### Volume per atom, formation energy and density of crystals that contain copper

Here we turn to 8 crystals that contain copper. Their volume per atom, formation energy and density, as calculated with HSE06 in the unnamed code, are listed in the table that follows. We should add that the mean atomic mass does not come from the calculations, since it is fixed by the chemical formula alone.

```json
[
  {"crystal": "VCu2", "structure": "Immm", "mean atomic mass (u)": 59.34, "volume per atom (Å³)": 12.1, "formation energy (eV/atom)": 0.200, "density (g/cm³)": 8.13},
  {"crystal": "Cu4PdSn", "structure": "C2", "mean atomic mass (u)": 79.89, "volume per atom (Å³)": 14.1, "formation energy (eV/atom)": -0.186, "density (g/cm³)": 9.43},
  {"crystal": "AlGaCu10Hg4", "structure": "Cmmm", "mean atomic mass (u)": 95.91, "volume per atom (Å³)": 14.5, "formation energy (eV/atom)": -0.030, "density (g/cm³)": 10.95},
  {"crystal": "MgCu2SiS4", "structure": "Pmn2_1", "mean atomic mass (u)": 38.47, "volume per atom (Å³)": 19.0, "formation energy (eV/atom)": -0.863, "density (g/cm³)": 3.37},
  {"crystal": "Cu2AgC3S3N3", "structure": "Cm", "mean atomic mass (u)": 34.10, "volume per atom (Å³)": 19.6, "formation energy (eV/atom)": 0.143, "density (g/cm³)": 2.88},
  {"crystal": "In2CuAu2Sb", "structure": "R3m", "mean atomic mass (u)": 134.81, "volume per atom (Å³)": 22.4, "formation energy (eV/atom)": -0.102, "density (g/cm³)": 9.99},
  {"crystal": "HfZnCu2Se4", "structure": "I-4", "mean atomic mass (u)": 85.86, "volume per atom (Å³)": 23.5, "formation energy (eV/atom)": -0.797, "density (g/cm³)": 6.07},
  {"crystal": "MnCuAgSiTe4", "structure": "I-4", "mean atomic mass (u)": 95.60, "volume per atom (Å³)": 29.3, "formation energy (eV/atom)": -0.320, "density (g/cm³)": 5.42}
]
```

In the table, AlGaCu10Hg4 has the highest density and Cu2AgC3S3N3 the lowest, with values of 10.95 g/cm³ and 2.88 g/cm³ respectively. We can see a general tendency here: where the mean atomic mass is higher, the density is mostly higher as well.

Looking closely, MnCuAgSiTe4 and VCu2 do not fit the pattern. The mean atomic mass is 95.60 u for MnCuAgSiTe4 and 59.34 u for VCu2, while the density is 5.42 g/cm³ for MnCuAgSiTe4 and 8.13 g/cm³ for VCu2, so the density of MnCuAgSiTe4 is lower. Here MnCuAgSiTe4 is less dense than VCu2 in spite of its heavier atoms. The explanation is the volume per atom, 29.3 Å³ for MnCuAgSiTe4 against 12.1 Å³ for VCu2, since density is the mean atomic mass divided by this volume. Compare AlGaCu10Hg4 with MnCuAgSiTe4: their mean atomic mass is almost the same, 95.91 u against 95.60 u, while their density stands well apart, 10.95 g/cm³ against 5.42 g/cm³. These calculations do not show whether each crystal here can be made, and a few of them exist only on paper.